## Computed density, band gap and minimum optical phonon frequency in crystals that contain zinc

The values in this table were calculated, not taken from elsewhere: density, band gap and minimum optical phonon frequency for 10 crystals that contain zinc, from PBE+D3(BJ) runs in the unnamed code.

```
crystal   structure  density (g/cm³)  band gap (eV)  min. optical phonon at Γ (cm⁻¹)
ZnPb3O4        I4mm            8.151          1.713                            60.72
ZnHgTeSe       Pmm2            7.721          0.000                           -55.53
ZnPbTeSe       Pmm2            6.823          0.000                           -74.77
Zn2BiBr         R3m            5.722          0.000                            10.82
ZnSn2O3      P2_1/m            5.603          0.865                            40.93
ZnO          P4/nmm            5.013          0.000                          -199.39
Zn2SbBr         R3m            4.818          0.000                            25.91
ZnSnF6           Pm            4.650          1.839                            49.47
ZnIn2S4      P6_3mc            4.420          0.263                            18.43
ZnCdCl4        C2/m            3.807          3.670                            55.52
```

Crystals with a higher minimum optical phonon frequency mostly had a larger band gap as well. One exception was ZnPb3O4: its minimum optical phonon frequency was higher than that of ZnSnF6 (60.72 cm⁻¹ against 49.47 cm⁻¹), yet its band gap was smaller (1.713 eV against 1.839 eV). Of all the crystals in the table, ZnPb3O4 came out with the highest minimum optical phonon frequency, 60.72 cm⁻¹, while ZnO came out with the lowest minimum optical phonon frequency, -199.39 cm⁻¹.

Where the phonon table showed a negative frequency, this was the usual way of writing an imaginary frequency, and it showed that the structure was not stable in this form.